Density of states near the Fermi level and mean nearest-neighbour distance for a set of crystals that contain silicon

For 13 crystals that contain silicon, the density of states near the Fermi level and mean nearest-neighbour distance were calculated with PBEsol, using VASP, and are collected in the table below.

```
crystal      structure  DOS within 0.2 eV of the Fermi level (states/eV per atom)  mean nearest-neighbour distance (Å)
SiSn         rock salt                                                       0.52                               2.7905
La2AlInSiGe       Imm2                                                       0.27                               2.7225
SrSi2         I4_1/amd                                                       0.27                               2.6012
Sc2ZnCuSi4       P-4m2                                                       0.44                               2.5805
Ti3TaSi3Ge        Pmm2                                                       0.60                               2.5746
SiGe4Sn5            Cm                                                       0.07                               2.5409
CoPdSi2         P4/mmm                                                       0.64                               2.4547
HfCoPt2Si4          Pm                                                       0.43                               2.3687
Si2GeSnP4          I-4                                                       0.35                               2.3512
Ni2AgPdSi4          Pm                                                       0.34                               2.3478
CoNi3Si3Ge          Pm                                                       0.28                               2.2737
WSiS5             I4mm                                                       0.45                               2.2297
CuSiB         P6_3/mmc                                                       0.16                               2.1838
```

The mean nearest-neighbour distance ranges from 2.1838 Å for CuSiB to 2.7905 Å for SiSn. No clear connection between the density of states near the Fermi level and the mean nearest-neighbour distance can be read from this table.